# Electron affinity, surface energy, ionisation energy and mean nearest-neighbour distance in films with (010) faces that contain antimony

This entry collects electron affinity, surface energy, ionisation energy and mean nearest-neighbour distance for 7 films with (010) faces that contain antimony. None of the values is measured: I calculated all of them in the unnamed plane-wave code with PBEsol.

```
crystal          crystal structure   film  electron affinity (eV)  surface energy (J/m²)  ionisation energy (eV)  mean nearest-neighbour distance (Å)
LaSbO4(010)                   Pbcn  6.5 Å                   2.688                    1.0                    5.46                               2.0135
CaAgSb(010)                   Pnma  6.8 Å                   3.820                    0.8                    4.20                               2.8906
Ga4SbAsP2(010)                  Cm  6.0 Å                   4.947                    0.7                    5.08                               2.3945
AlGa4SbAs4(010)                 Cm  4.1 Å                   3.744                    0.6                    5.22                               2.4204
AlIn4Sb5(010)                   Cm  6.9 Å                   4.570                    0.5                    4.68                               2.7611
Ga3InSbAs3(010)                 Cm  4.2 Å                   3.712                    0.5                    5.12                               2.4566
AgSbSe(010)                   Pnma  6.4 Å                   4.297                    0.3                    4.91                               2.5383
```

Where one crystal has a higher ionisation energy than another, its mean nearest-neighbour distance is usually smaller. Compare AlGa4SbAs4(010) and Ga4SbAsP2(010). Although the ionisation energy of AlGa4SbAs4(010) (5.22 eV) is higher than that of Ga4SbAsP2(010) (5.08 eV), the mean nearest-neighbour distance of AlGa4SbAs4(010) (2.4204 Å) is larger than that of Ga4SbAsP2(010) (2.3945 Å). I find the highest ionisation energy for LaSbO4(010) and the lowest for CaAgSb(010), at 5.46 eV and 4.20 eV respectively.